## The band gap and formation energy of crystals of space group Cm

Using VASP 6.6.1 with r2SCAN, the band gap and formation energy were calculated for 10 crystals of space group Cm, and the results are gathered in the table.

| crystal | band gap (eV) | formation energy (eV/atom) |
|---|---|---|
| Y4AlGaN6 | 2.13 | −1.503 |
| Y3Ga2InN6 | 1.68 | −0.977 |
| ZnIn2TeSe3 | 1.10 | −0.682 |
| Y2In3BN6 | 0.89 | −0.595 |
| Ta2Nb3N5 | 0.00 | −1.371 |
| Sc2Al3InCu3O12 | 0.00 | −2.458 |
| In4SbAs2P | 0.00 | −0.310 |
| Ti2NbWO8 | 0.00 | −2.837 |
| Nb2V2N5 | 0.00 | −1.197 |
| Si3Ge5Sn4 | 0.00 | 0.090 |

For these crystals, the band gap and the formation energy appear to vary independently of each other.